# Current results on basal-plane Drude plasma energy, electron–phonon coupling constant and density of states near the Fermi level for crystals that contain tantalum

This report covers 12 crystals that contain tantalum. For each of them I calculated the basal-plane Drude plasma energy, electron–phonon coupling constant and density of states near the Fermi level with r2SCAN in the unnamed code, and the table gives the values.

| crystal | basal-plane Drude plasma energy (eV) | electron–phonon coupling λ | DOS within 0.2 eV of the Fermi level (states/eV per atom) |
|---|---|---|---|
| TaB2 (I4_1/amd) | 9.10 | 0.76 | 0.290 |
| TaNbC2 (R-3m) | 7.46 | 0.95 | 0.327 |
| HfTa2C3 (P-3m1) | 6.33 | 0.66 | 0.249 |
| TaWMoN3 (R3) | 5.90 | 1.24 | 0.478 |
| Ta3VN2 (P3m1) | 4.91 | 0.60 | 0.493 |
| TaAlC2 (R-3m) | 4.70 | 0.56 | 0.135 |
| Ta2Al3Pt (R-3m) | 3.88 | 0.25 | 0.401 |
| Ta2Al3Ni (R-3m) | 3.45 | 0.24 | 0.479 |
| Ta2P3 (P-6m2) | 3.41 | 0.94 | 0.612 |
| TiTaN2 (P-6m2) | 3.40 | 0.60 | 0.438 |
| Ta2Al3Co (R-3m) | 3.29 | 0.39 | 0.752 |
| TaVC (P3m1) | 2.87 | 0.19 | 0.319 |

As far as I can see, the basal-plane Drude plasma energy tends to follow the electron–phonon coupling constant: where the electron–phonon coupling constant is larger, the basal-plane Drude plasma energy is usually higher too. I note an exception in Ta2P3 compared with Ta3VN2: its electron–phonon coupling constant is larger (0.94 versus 0.60), while its basal-plane Drude plasma energy is lower (3.41 eV versus 4.91 eV). Of the crystals in the table, TaB2 has the highest basal-plane Drude plasma energy (9.10 eV) and TaVC the lowest basal-plane Drude plasma energy (2.87 eV). I compared TaNbC2 and Ta2P3, whose electron–phonon coupling constant is almost the same at 0.95 and 0.94. Their basal-plane Drude plasma energy, however, is clearly different, 7.46 eV for the first and 3.41 eV for the second.